### Crystals of two elements: computed c/a ratio and density

We look at 11 crystals of two elements in this table. The c/a ratio and density were calculated with PBEsol, using the unnamed code.

\begin{tabular}{lrrr}
\hline
crystal & structure & c/a & density (g/cm³) \\
\hline
BN & P4\_2/mnm & 0.577 & 3.4 \\
In2S3 & corundum & 2.679 & 4.9 \\
CrI3 & BiI3 type & 2.798 & 6.0 \\
ZrSe2 & CdI2 type & 1.595 & 6.1 \\
ZrO2 & P4\_2/nmc & 1.444 & 6.2 \\
MoSi2 & P6\_222 & 1.436 & 6.4 \\
In2O3 & corundum & 2.637 & 7.2 \\
Ni3N & P6\_322 & 0.933 & 8.3 \\
TlSe & I4/mcm & 0.877 & 8.6 \\
PbO & P4/nmm & 1.185 & 10.0 \\
Re2C & P6\_3/mmc & 3.468 & 18.7 \\
\hline
\end{tabular}

In this table, the density and the c/a ratio show no clear relation. Of all crystals here, Re2C has the highest density: 18.7 g/cm³. BN has the lowest density: 3.4 g/cm³.